Point defects in crystals that contain aluminium: distance to the site's neighbours and density of states near the Fermi level

For 20 point defects in crystals that contain aluminium, the table gives the distance to the site's neighbours and density of states near the Fermi level as calculated with PBE in GPAW.

```
crystal      crystal structure                                         defect  mean distance to neighbours (Å)  DOS within 0.4 eV of the Fermi level (states/eV per atom)
SrAl4                   I4/mmm                     Ca-doped, cell of 25 atoms                           3.4835                                                       0.30
CaAl2              cubic Laves                                       6.25% La                           3.3669                                                       0.54
Al4CuPt                   I422                     Pb-doped, cell of 24 atoms                           3.1346                                                       0.37
Al4CuAu                   Cmme                                       12.5% Cd                           3.0497                                                       0.39
Al                         fcc                                       1.85% Pb                           2.9905                                                       0.37
Al2Cu                   I4/mcm                     Zn-doped, cell of 24 atoms                           2.9480                                                       0.36
Ti2AlW2C3                 P3m1                                         25% Ge                           2.9136                                                       0.33
Al10WMo                   P312                                       3.33% Pb                           2.9052                                                       0.22
Al2NiRu                   P4mm                                       16.7% Sn                           2.8697                                                       0.48
Zn2Al5                    C2/m                                       6.67% Ge                           2.8692                                                       0.38
ZrAlNi                   P-62m                                       16.7% Ga                           2.8463                                                       0.58
Al2CuIr                   Pmmm  25% Si, −3% biaxial strain in the (100) plane                           2.7787                                                       0.36
AlNiCuAg                 F-43m                     Pb-doped, cell of 32 atoms                           2.7490                                                       0.42
Mn2Al5                  P4/mbm                                       12.5% Zn                           2.7302                                                       0.49
MgAl2Cu                   Cmcm                                         25% Ni                           2.5619                                                       0.31
Ti3NbAl2C2                P3m1                     Cl-doped, cell of 32 atoms                           2.2950                                                       0.42
Ti3Nb3Al2C4              P-3m1                                       16.7% Sc                           2.2063                                                       0.32
Ti3AlC2               P6_3/mmc                                       16.7% Nb                           2.1444                                                       0.34
TiNbAlC                  P-6m2                                        12.5% N                           2.1399                                                       0.37
Ti3Al2Mo3C4               P3m1                                       11.1% Mn                           2.0432                                                       0.45
```

Knowing the density of states near the Fermi level of a crystal here says little about its distance to the site's neighbours. Averaged over the 3 crystals that contain nickel, the density of states near the Fermi level is 0.49 states/eV per atom, compared with 0.37 states/eV per atom for the rest.